**Results for crystals of four elements: net spin moment per atom and degree of spin polarisation near the Fermi level**

Below are the net spin moment per atom and degree of spin polarisation near the Fermi level for 18 crystals of four elements. I obtained every value from rSCAN calculations run in VASP. The starting point was a set of structures relaxed earlier with PBE.

| crystal | structure | net moment per atom (μB) | degree of spin polarisation (%) |
|---|---|---|---|
| MnFeCo3Ni3 | P4mm | 1.71 | 54.4 |
| MnFeCo2Ni4 | Pmm2 | 1.58 | 56.1 |
| LiNd2AgBi4 | P-4m2 | 0.82 | 58.3 |
| ScTaFe3Pt3 | P-4m2 | 0.73 | 87.1 |
| ZrHf2Cr2N5 | I4/mmm | 0.59 | 23.0 |
| Na2CoNiO4 | P-3m1 | 0.52 | 9.4 |
| TaFePb2O6 | Pmm2 | 0.49 | 48.8 |
| Ba2TaFeO6 | P4/mmm | 0.48 | 67.4 |
| KLaMoO4 | I4mm | 0.25 | 80.1 |
| Ba2LaIrO6 | R-3 | 0.20 | 100.0 |
| CrCoCl2F2 | Cmmm | 0.17 | 100.0 |
| LaTi2BiO6 | P4/mmm | 0.14 | 47.6 |
| La2AlNiO6 | R-3 | 0.10 | 100.0 |
| Ba2HfVO6 | P4/mmm | 0.10 | 100.0 |
| Ba2TiVO6 | P4/mmm | 0.10 | 100.0 |
| Ba2ZrVO6 | P4/mmm | 0.10 | 100.0 |
| Sc2AlRuO6 | R3 | 0.10 | 100.0 |
| AlRuBi2O6 | R3 | 0.10 | 99.9 |

I split the table: the mean degree of spin polarisation near the Fermi level is 100.0 % for the 3 crystals that contain vanadium and 68.8 % for the remaining ones. On the whole, a smaller net spin moment per atom is mostly found in the crystals whose degree of spin polarisation near the Fermi level is higher. The trend does not hold for ScTaFe3Pt3 and LaTi2BiO6. Although the degree of spin polarisation near the Fermi level of ScTaFe3Pt3 is higher (87.1 % compared with 47.6 %), its net spin moment per atom of 0.73 μB is larger than the 0.14 μB of LaTi2BiO6.